Summary of outward shift of the neighbours, maximum shift of a host atom and maximum atomic spin moment for iron vacancies

The following table gives the outward shift of the neighbours, maximum shift of a host atom and maximum atomic spin moment of 13 iron vacancies, as calculated in the unnamed code with r2SCAN.

<table>
<tr><th>crystal</th><th>crystal structure</th><th>defect</th><th>mean outward shift of neighbours (Å)</th><th>max. shift of a host atom (Å)</th><th>max. spin moment of an atom (μB)</th></tr>
<tr><td>NbFeF6</td><td>Fm-3m</td><td>Fe vacancy, cell of 31 atoms</td><td>0.13</td><td>0.129</td><td>3.683</td></tr>
<tr><td>BiFeO3</td><td>R3c</td><td>Fe vacancy, cell of 39 atoms</td><td>0.18</td><td>0.270</td><td>3.766</td></tr>
<tr><td>GaFe3Ge2</td><td>P6/mmm</td><td>Fe vacancy, cell of 35 atoms</td><td>−0.04</td><td>0.074</td><td>2.376</td></tr>
<tr><td>Fe7Pt</td><td>Im-3m</td><td>Fe vacancy (next to 6 Fe and 2 Pt), cell of 31 atoms</td><td>−0.07</td><td>0.076</td><td>3.032</td></tr>
<tr><td>Cr2FeS4</td><td>spinel</td><td>Fe vacancy, cell of 27 atoms</td><td>0.02</td><td>0.070</td><td>3.504</td></tr>
<tr><td>GaFe3Co4</td><td>P4/mmm</td><td>Fe vacancy (site 3 of 3), cell of 31 atoms</td><td>0.00</td><td>0.031</td><td>3.007</td></tr>
<tr><td>FeNi</td><td>P4/mmm</td><td>Fe vacancy, cell of 31 atoms</td><td>−0.05</td><td>0.115</td><td>3.099</td></tr>
<tr><td>Sr2FeO3</td><td>Immm</td><td>Fe vacancy, cell of 29 atoms</td><td>0.25</td><td>0.289</td><td>3.355</td></tr>
<tr><td>Sr2Fe2Se2OF2</td><td>I4/mmm</td><td>Fe vacancy, cell of 35 atoms</td><td>0.10</td><td>0.179</td><td>3.629</td></tr>
<tr><td>FeCo</td><td>P2_1/m</td><td>Fe vacancy, cell of 31 atoms</td><td>−0.05</td><td>0.106</td><td>2.999</td></tr>
<tr><td>ZrFe4P2</td><td>P4_2/mnm</td><td>Fe vacancy, cell of 27 atoms</td><td>−0.06</td><td>0.132</td><td>2.617</td></tr>
<tr><td>Fe2NiPt</td><td>Cmmm</td><td>Fe vacancy, cell of 31 atoms</td><td>−0.03</td><td>0.054</td><td>3.225</td></tr>
<tr><td>Al3Fe5</td><td>Im-3m</td><td>Fe vacancy (next to 8 Fe), cell of 31 atoms</td><td>−0.26</td><td>0.261</td><td>2.852</td></tr>
</table>

Of the crystals in the table, the Fe vacancy in Sr2FeO3 has the largest outward shift of the neighbours, at 0.25 Å, and the Fe vacancy in Al3Fe5 has the smallest, at −0.26 Å. In most cases, a larger maximum atomic spin moment goes together with a larger outward shift of the neighbours.

Compare the Fe vacancy in Fe7Pt and the Fe vacancy in GaFe3Ge2: the maximum atomic spin moment is larger for the Fe vacancy in Fe7Pt (3.032 μB as opposed to 2.376 μB), yet the outward shift of the neighbours of the Fe vacancy in Fe7Pt is smaller, at −0.07 Å against −0.04 Å. The same departure from the tendency is seen for the Fe vacancy in NbFeF6 relative to the Fe vacancy in Sr2FeO3. The Fe vacancy in NbFeF6 has a larger maximum atomic spin moment, 3.683 μB as opposed to 3.355 μB. Its outward shift of the neighbours is nevertheless smaller, at 0.13 Å compared with 0.25 Å for the Fe vacancy in Sr2FeO3. Taking the 3 crystals that contain oxygen as one group, their mean outward shift of the neighbours is 0.18 Å. The remaining crystals have a mean of −0.04 Å.